Formation energy and effective electron mass for a set of crystals of four elements

Here are 17 crystals of four elements with their formation energy and effective electron mass, all calculated with PBE+D3(BJ) in SIESTA.

```
crystal      structure  formation energy (eV/atom)  electron mass (mₑ)
Al2GaIn3N6          Cm                     -0.6403               0.136
KSr2AsBr2        P-6m2                     -1.8416               0.243
Ga4SbAsP2        P-42m                     -0.2595               0.040
Ba2NaLiSb2       P-62m                     -0.9810               0.243
MgZnCdS3        Cmc2_1                     -0.9920               0.199
La4MgHgSe8         I-4                     -1.6910               0.204
Li2Bi2SO3         Imm2                     -1.2344               0.991
CuAgIBr            R3m                     -0.3089               0.194
Rb2Mg2BiSb        P4mm                     -0.5821               0.097
Al2Ga2InSb5       Imm2                     -0.0827               0.030
Ga8TeSe6S           Cm                     -0.5703               0.110
Bi2IClO2        Pmn2_1                     -1.2883               0.587
HgPbTeSe          P3m1                     -0.2038               0.101
BiSbTeSe2          R3m                     -0.2702               0.125
Al2CuAgSe4         I-4                     -0.5253               0.133
Al4Te2SeS         P3m1                     -0.5272               0.429
Ba2LaSbO6         C2/m                     -2.6937               0.524
```

Al2Ga2InSb5 has the smallest effective electron mass, 0.030 mₑ, and Li2Bi2SO3 the largest, 0.991 mₑ. I see a tendency for the effective electron mass to be smaller in crystals whose formation energy is higher. Compare CuAgIBr with Rb2Mg2BiSb. The formation energy is -0.3089 eV/atom for CuAgIBr and -0.5821 eV/atom for Rb2Mg2BiSb. The effective electron mass is 0.194 mₑ and 0.097 mₑ. So CuAgIBr has the higher formation energy and yet the larger effective electron mass. Of the crystals in the table, 3 contain oxygen. Their mean effective electron mass is 0.701 mₑ, against 0.163 mₑ for the others.